# Change in volume per atom, distance to the site's neighbours and density of states near the Fermi level for point defects in crystals that contain gold

Calculated values (PBE, GPAW 26.7.0) of the change in volume per atom, distance to the site's neighbours and density of states near the Fermi level are listed for 18 point defects in crystals that contain gold.

```
crystal     crystal structure                                                               defect  change in volume (%)  mean distance to neighbours (Å)  DOS within 0.4 eV of the Fermi level (states/eV per atom)
Be5Au                   F-43m                                                              2.5% Si                 1.819                            2.237                                                        0.2
Li3Au                   Fm-3m                                           Ni-doped, cell of 32 atoms                -1.422                            2.661                                                        0.3
CuAu                   P4/mmm                                           Ni-doped, cell of 32 atoms                -0.274                            2.770                                                        0.3
GaAu                     Pnma                                                             12.5% Pt                -1.777                            2.825                                                        0.3
AuSb2                    Pa-3                                                             12.5% Sn                -0.402                            2.833                                                        0.4
CuAu2Sn3                P-31m                                                               25% Ga                 1.218                            2.856                                                        0.4
CuAu3                  P4/mmm  In-doped, +1.5% biaxial strain in the (001) plane, cell of 32 atoms                 0.575                            2.902                                                        0.3
In7Au4Bi                 Amm2                                                             7.14% Sn                 0.433                            2.914                                                        0.4
AgAu                     R-3m                                                               25% Zn                -2.251                            2.917                                                        0.3
AuSn4                    Ccce                                                               25% Ag                 0.316                            2.935                                                        0.4
LuInAu2               Heusler                                                               25% Sc                -1.448                            2.936                                                        0.4
CuAuSnBi                 Pmm2                                                               25% Pb                 1.208                            2.970                                                        0.4
LuAu                CsCl type                                                             12.5% Zr                -1.221                            2.992                                                        0.7
Li4GaAu2Pb                R3m                                           Sn-doped, cell of 32 atoms                -1.056                            3.005                                                        0.3
Al4CuAu                  Cmme                                                             12.5% Cd                 3.173                            3.050                                                        0.4
LiCuAu                   Imma                                                               25% Al                -1.494                            3.097                                                        0.3
LiAuSn               P6_3/mmc                                                             16.7% Cd                 2.290                            3.109                                                        0.3
Mg2Au3                  P-3m1                                                               25% Pb                 4.184                            3.206                                                        0.3
```

In this table, distance to the site's neighbours and change in volume per atom show no clear relation. The largest distance to the site's neighbours belongs to Mg2Au3 with 25% Pb, at 3.206 Å. The smallest belongs to Be5Au with 2.5% Si, at 2.237 Å.